Using SIESTA, optB88-vdW calculations were carried out for 8 sheets that contain hafnium. The table holds their calculated electron affinity, mean nearest-neighbour distance and band gap.

```
crystal	form	electron affinity (eV)	mean nearest-neighbour distance (Å)	band gap (eV)
ZrHfO4	single layer	3.6	2.1094	4.351
HfBrN	2 layers	4.1	2.3392	2.072
ZrHfP2ICl	single layer	4.6	2.6331	1.163
ZrHfSe2S2	single layer	5.3	2.5964	0.760
Zr2HfSe6	single layer	5.3	2.6984	0.650
HfS2	single layer	5.3	2.5567	1.244
ZrHfS4	single layer	5.4	2.5580	1.107
Zr2HfSnO8	single layer	5.7	2.1194	2.345
```

The band gap mostly fell as the mean nearest-neighbour distance rose across the table. ZrHfP2ICl and ZrHfSe2S2 went against this tendency. ZrHfP2ICl had the larger mean nearest-neighbour distance (2.6331 Å against 2.5964 Å), yet its band gap (1.163 eV) was larger than that of ZrHfSe2S2 (0.760 eV). For the 3 entries that contain sulfur, the mean band gap came to 1.037 eV. For the others it came to 2.116 eV. The band gap was largest for ZrHfO4, with 4.351 eV, and smallest for Zr2HfSe6, with 0.650 eV.